This table gives calculated values of the density of states near the Fermi level and defect formation energy for 6 point defects in crystals that contain vanadium. The calculations were carried out with PBEsol in GPAW 26.7.0.

| crystal | crystal structure | defect | DOS within 0.4 eV of the Fermi level (states/eV per atom) | defect formation energy (eV) |
|---|---|---|---|---|
| V | bcc | V interstitial, cell of 33 atoms | 1.32 | 4.1 |
| V13Ni3 | P4/mmm | Ni vacancy (site 2 of 3), cell of 31 atoms | 1.22 | 2.3 |
| V2H | I4_1/amd | V vacancy, cell of 23 atoms | 0.77 | 2.5 |
| V2C | CdI2 type | C vacancy, cell of 26 atoms | 0.75 | 1.0 |
| TaV4Mo | F-43m | B interstitial, cell of 25 atoms | 0.73 | 0.9 |
| VMo3N4 | P-3m1 | Mo-on-V antisite, cell of 32 atoms | 0.41 | 1.4 |

Among the crystals in the table, the V interstitial in V has the highest defect formation energy, at 4.1 eV, and the B interstitial in TaV4Mo the lowest, at 0.9 eV. Crystals with a higher defect formation energy tend to have a higher density of states near the Fermi level as well, although the relation is not strict. A case that does not fit is that of the V vacancy in V2H and the Ni vacancy in V13Ni3. The defect formation energy is 2.5 eV for the V vacancy in V2H and 2.3 eV for the Ni vacancy in V13Ni3, and the density of states near the Fermi level is 0.77 states/eV per atom and 1.22 states/eV per atom, so the crystal with the higher defect formation energy here has the lower density of states near the Fermi level. Defect energies here refer to neutral defects and to atoms exchanged with the pure elements.